I calculated the density and volume per atom of 12 crystals of space group P6_3/mmc with BLYP, using VASP 6.6.1, and the values are collected in the table below. I added the mean atomic mass for comparison, but it comes straight from the formula rather than from the calculations.

| crystal | density (g/cm³) | mean atomic mass (u) | volume per atom (Å³) |
|---|---|---|---|
| Te | 5.9 | 128 | 36.2 |
| As | 5.7 | 75 | 21.7 |
| Nb | 7.9 | 93 | 19.4 |
| Mg | 1.7 | 24 | 23.6 |
| K | 0.9 | 39 | 76.2 |
| Fe | 8.7 | 56 | 10.7 |
| Re | 19.9 | 186 | 15.5 |
| Bi | 10.1 | 209 | 34.5 |
| Ba | 3.4 | 137 | 67.7 |
| Cr | 7.0 | 52 | 12.3 |
| La | 5.8 | 139 | 39.9 |
| Ca | 1.6 | 40 | 42.8 |

The volume per atom ranges from 10.7 Å³ for Fe up to 76.2 Å³ for K. As far as I can see, volume per atom tends to drop as density rises in this set.

An exception I noticed is Bi: its density of 10.1 g/cm³ is above the 7.0 g/cm³ of Cr, but its volume per atom, 34.5 Å³, is larger than the 12.3 Å³ I get for Cr. The reason Bi comes out denser than Cr, despite the larger volume per atom, is the mean atomic mass. It is 209 u for Bi and 52 u for Cr. I see this again for La against Mg. The values of 5.8 g/cm³ and 1.7 g/cm³ make La the one with the higher density, whereas its volume per atom, at 39.9 Å³, is larger than the value for Mg, 23.6 Å³. La is denser than Mg even though its volume per atom is larger, because its atoms are heavier on average: 139 u against 24 u.